The mean nearest-neighbour distance and band gap of 8 films with (11-20) faces were obtained from PBE calculations performed with VASP and are collected in the table.

```
crystal             crystal structure                    film  mean nearest-neighbour distance (Å)  band gap (eV)
HfSiC2(11-20)                     R3m                   6.6 Å                               1.9240           0.80
FeNi(11-20)                   WC type                   8.8 Å                               2.4541           0.00
PdTe(11-20)                 NiAs type                   4.2 Å                               2.6509           0.00
Ag3Au2(11-20)                       –  7 Å, Au at the surface                               2.8046           0.00
GaAlN2(11-20)                     R3m                   7.9 Å                               1.8697           1.79
BaMgC2O6(11-20)                  R-3m                  10.2 Å                               1.5087           3.82
Cu3Ag2BrCl4(11-20)                R3m                   7.9 Å                               2.3432           1.23
LiPt(11-20)                   WC type                   8.3 Å                               2.6065           0.00
```

Crystals with a larger mean nearest-neighbour distance tend to have a smaller band gap. Not every pair fits. For Cu3Ag2BrCl4(11-20) the mean nearest-neighbour distance is 2.3432 Å and the band gap is 1.23 eV. For HfSiC2(11-20) they are 1.9240 Å and 0.80 eV. The band gap of Cu3Ag2BrCl4(11-20) is larger, although its mean nearest-neighbour distance is larger.